## Computed net spin moment per atom and density of states near the Fermi level across crystals that contain nitrogen

The table below lists the net spin moment per atom and density of states near the Fermi level of 15 crystals that contain nitrogen, all calculated with AM05 in VASP. The crystal structures were relaxed beforehand with PBEsol.

| crystal | net moment per atom (μB) | DOS within 0.2 eV of the Fermi level (states/eV per atom) |
|---|---|---|
| Nb2CrCN2 (Immm) | 0.324 | 0.49 |
| ZrTi3CrN5 (I4mm) | 0.241 | 0.37 |
| VWCN (I-4m2) | 0.033 | 0.66 |
| Co2BrN (P3m1) | 0.283 | 1.07 |
| HfNbCrN3 (P3m1) | 0.368 | 0.37 |
| CrWCN (I-4m2) | 0.451 | 0.66 |
| VW3N4 (P3m1) | 0.000 | 0.74 |
| CrMo2N (P6_3/mmc) | 0.295 | 1.07 |
| TaCrN2 (Cm) | 0.425 | 0.65 |
| ZrNbVN3 (Imm2) | 0.098 | 0.56 |
| Mn2Co2N (P4/mmm) | 1.266 | 1.28 |
| Ti3CrMoN5 (I4mm) | 0.213 | 0.44 |
| HfTi3CrN5 (I4mm) | 0.238 | 0.37 |
| Cd2Co3Ni3N2 (Pmmm) | 0.296 | 0.88 |
| Ti2CrN3 (P-3m1) | 0.320 | 0.50 |

Sorting by net spin moment per atom tells little about the density of states near the Fermi level here, as the two do not appear to be related.